Using VASP with PW91, we computed the formation energy, lattice parameter c and mean nearest-neighbour distance of 10 crystals of space group R3, and the table reports the results.

```
crystal,formation energy (eV/atom),c (Å),mean nearest-neighbour distance (Å)
Al2GaInO6,-2.4001,13.48,1.924
AlGa2InS6,-0.6430,17.03,2.420
NaLiTaNbO6,-2.7014,13.92,1.985
LaLuYScO6,-3.5476,17.13,2.183
Al3InO6,-2.7015,13.45,1.910
LiTaNbHO6,-2.3289,14.27,1.769
KLiTaNbO6,-2.6746,14.09,2.010
AlGa2InO6,-2.1019,13.76,1.949
Ga3InO6,-1.8000,13.88,1.976
Sc2GaInO6,-2.6532,14.33,2.041
```

A larger mean nearest-neighbour distance is mostly accompanied by a larger lattice parameter c in this set, though not in every case. AlGa2InO6 runs against this trend. Its mean nearest-neighbour distance is larger than that of LiTaNbHO6 (1.949 Å against 1.769 Å), yet its lattice parameter c is smaller (13.76 Å against 14.27 Å). Among these crystals, LaLuYScO6 has the largest lattice parameter c, 17.13 Å, and Al3InO6 the smallest, 13.45 Å. Whether each of these crystals can actually be made is not shown by such calculations. Some of them are known only on paper.